The values in the following table, the mean nearest-neighbour distance and density of 19 crystals of space group Amm2 that contain oxygen, were obtained from PET-OMAD-S calculations in UPET. The mean atomic mass listed here follows from the formula and is not an outcome of the calculations.

| crystal | mean atomic mass (u) | mean nearest-neighbour distance (Å) | density (g/cm³) |
|---|---|---|---|
| Na3LiCr2O8 | 21.99 | 1.817 | 2.8 |
| Sr2CaV2O7 | 35.77 | 2.051 | 5.0 |
| SrTiO3 | 36.70 | 2.064 | 5.2 |
| KLaTi2O6 | 36.97 | 2.046 | 5.1 |
| K2TaVO6 | 40.61 | 2.002 | 5.5 |
| MgZn2CdO4 | 41.43 | 1.986 | 5.1 |
| MoSnO5 | 42.09 | 1.890 | 5.0 |
| TiSnO3 | 42.91 | 1.924 | 5.8 |
| BaCaZr2O6 | 45.59 | 2.144 | 5.3 |
| BaCaCu2O4 | 46.06 | 2.031 | 5.3 |
| Zn3CdO4 | 46.57 | 1.992 | 6.0 |
| TaVIn2O8 | 49.13 | 1.830 | 5.7 |
| Ba3ZrTi2O9 | 49.53 | 2.141 | 6.2 |
| NbWO5 | 50.96 | 1.913 | 6.3 |
| W3MoO12 | 52.47 | 1.825 | 6.3 |
| MoPbO5 | 54.73 | 1.927 | 6.0 |
| Ba2HfTiO6 | 59.70 | 2.119 | 7.3 |
| TaWO5 | 63.54 | 1.916 | 7.8 |
| BaZr3Pb2O9 | 64.63 | 2.138 | 7.4 |

The mean atomic mass and the density largely go together: a higher mean atomic mass usually comes with a higher density. Not every pair fits, however. Compared with SrTiO3, MoSnO5 has the higher mean atomic mass, 42.09 u against 36.70 u, and still its density of 5.0 g/cm³ is lower than the 5.2 g/cm³ of SrTiO3. To obtain the density, divide the mean atomic mass in u by the volume per atom in Å³ and multiply by 1.6605, which gives the value in g/cm³. The mean density is 6.8 g/cm³ for the 3 crystals that contain tungsten and 5.5 g/cm³ for those that do not.